We calculated density and mean nearest-neighbour distance for 13 crystals with the fluorite structure with PET-MAD-S 1.6, using UPET 0.3.1. The table gives the results. The mean atomic mass is not a calculated result but follows from the formula.

\begin{tabular}{lrrr}
\hline
crystal & density (g/cm³) & mean atomic mass (u) & mean nearest-neighbour distance (Å) \\
\hline
GePb2 & 8.785 & 162 & 3.1037 \\
AuSb2 & 9.203 & 147 & 2.9553 \\
BaI2 & 4.549 & 130 & 3.5926 \\
BaBr2 & 4.287 & 99 & 3.3434 \\
ZrBr2 & 5.563 & 84 & 2.8978 \\
HfO2 & 10.833 & 70 & 2.1882 \\
NbAl2 & 4.092 & 49 & 2.6849 \\
SnH2 & 5.267 & 40 & 2.3122 \\
NiSi2 & 4.928 & 38 & 2.3252 \\
CdH2 & 6.112 & 38 & 2.1613 \\
MoH2 & 7.675 & 33 & 1.9023 \\
BeF2 & 3.372 & 16 & 1.9591 \\
CaH2 & 1.790 & 14 & 2.3319 \\
\hline
\end{tabular}

A larger mean nearest-neighbour distance generally goes with a higher mean atomic mass in this set. One exception is CaH2 compared with CdH2: its mean nearest-neighbour distance is larger (2.3319 Å against 2.1613 Å), but its mean atomic mass is lower (14 u against 38 u). AuSb2 and ZrBr2 match closely in mean nearest-neighbour distance, at 2.9553 Å and 2.8978 Å, while their mean atomic mass values, 147 u and 84 u, are clearly apart.